### Calculated mean nearest-neighbour distance and bulk modulus for crystals that contain palladium

Calculated here with SevenNet-0 in SevenNet 0.13.0: mean nearest-neighbour distance and bulk modulus of 12 crystals that contain palladium, one row per crystal. The column for mean atomic mass is fixed by each formula and was not calculated.

| crystal | structure | mean atomic mass (u) | mean nearest-neighbour distance (Å) | bulk modulus (GPa) |
|---|---|---|---|---|
| PdRuSn8 | I-4c2 | 115.72 | 2.793 | 56.63 |
| CdPd | P4/mmm | 109.41 | 2.852 | 113.55 |
| MnCo2Pd5 | Cmmm | 88.11 | 2.699 | 122.20 |
| Ti3CoPd2Ge3 | Amm2 | 70.36 | 2.492 | 134.04 |
| PdPt3Si4 | P2_1/m | 100.50 | 2.446 | 154.85 |
| Pd3Pt | Cu3Au type | 128.59 | 2.798 | 171.51 |
| Ni3Pd2Pt2IrSi4 | Pm | 90.30 | 2.351 | 192.63 |
| FeCoNi2PdPt3 | Pmm2 | 115.48 | 2.565 | 193.25 |
| Ni3Pd2Ir3Si4 | Pm | 89.83 | 2.326 | 198.85 |
| Co2NiPdPt2 | C2/m | 112.19 | 2.626 | 211.83 |
| TaPd | R-3m | 143.69 | 2.864 | 212.71 |
| Co6PdIr3 | Pm | 103.67 | 2.503 | 217.83 |

At the top of the range sits Co6PdIr3, with a bulk modulus of 217.83 GPa. PdRuSn8 is at the bottom with 56.63 GPa. Plotted against each other, mean atomic mass and bulk modulus scatter without a clear trend in this set. A pair worth recording: MnCo2Pd5 and Ni3Pd2Ir3Si4, nearly matched in mean atomic mass (88.11 u, 89.83 u) but clearly apart in bulk modulus (122.20 GPa, 198.85 GPa).